Calculations with rev-vdW-DF2 in VASP supply the volume per atom, minimum direct gap and formation energy of 7 crystals that contain tin, and these values make up the table below. The mean atomic mass requires no calculation of the kind described above, since it is fixed by the formula.

```
crystal,structure,volume per atom (Å³),minimum direct gap (eV),formation energy (eV/atom),mean atomic mass (u)
ScTaSn2O6,Pmm2,13.774,2.2,-2.515,55.93
SnC,zinc blende,16.277,0.6,0.747,65.36
Sn5O6,P2_1/c,17.919,1.8,-1.546,62.69
HfSnS4,P-3m1,22.500,1.6,-1.120,70.91
Ge5Sn3Se5S3,Pm,24.020,0.7,-0.365,75.64
GeSnBi2Te5,R3m,33.064,0.4,-0.193,138.59
SnPbBr4,R-3m,34.724,2.1,-1.072,107.59
```

The highest formation energy in the table belongs to SnC (0.747 eV/atom), the lowest to ScTaSn2O6 (-2.515 eV/atom). The minimum direct gap and the formation energy tend to move in opposite directions: where the minimum direct gap is larger, the formation energy is mostly lower. One exception is SnC. Its minimum direct gap of 0.6 eV exceeds the 0.4 eV of GeSnBi2Te5, while its formation energy, at 0.747 eV/atom, is higher than that of GeSnBi2Te5, at -0.193 eV/atom.